The following density of states near the Fermi level, change in volume per atom and distance to the site's neighbours values were obtained from unnamed-code calculations with r2SCAN. The set comprised 10 point defects in crystals that contain sulfur.

\begin{tabular}{lrrrrr}
\hline
crystal & crystal structure & defect & DOS within 0.4 eV of the Fermi level (states/eV per atom) & change in volume (\%) & mean distance to neighbours (Å) \\
\hline
Ir3S8 & R-3 & P-doped, cell of 33 atoms & 0.085 & -0.513 & 2.309 \\
InAgS2 & P3m1 & Si-doped, cell of 36 atoms & 0.148 & -1.270 & 2.191 \\
Co2NiS4 & spinel & 6.25\% As & 0.517 & 0.714 & 2.329 \\
Cd4TeS3 & R-3m & Ga-doped, cell of 32 atoms & 0.115 & -0.416 & 2.634 \\
CuAsS & Pnma & Cl-doped, cell of 24 atoms & 0.204 & 1.798 & 2.545 \\
V5S4 & I4/m & Ni-doped, cell of 27 atoms & 0.567 & 0.116 & 2.467 \\
BaMo6S8 & R-3 & 8.33\% Bi & 0.314 & 3.974 & 2.952 \\
Cu3AsS4 & I-42m & I-doped, cell of 32 atoms & 0.299 & 3.427 & 2.715 \\
CoS & NiAs type & Fe-doped, cell of 36 atoms & 0.633 & -0.081 & 2.379 \\
TiS & NiAs type & 12.5\% Se & 0.631 & 2.077 & 2.560 \\
\hline
\end{tabular}

As a rule, where the distance to the site's neighbours was larger, the change in volume per atom was larger too. Ga-doped Cd4TeS3 and Co2NiS4 with 6.25% As went against this trend. Ga-doped Cd4TeS3 had the larger distance to the site's neighbours of the two (2.634 Å against 2.329 Å), yet its change in volume per atom was smaller: -0.416 % against 0.714 %.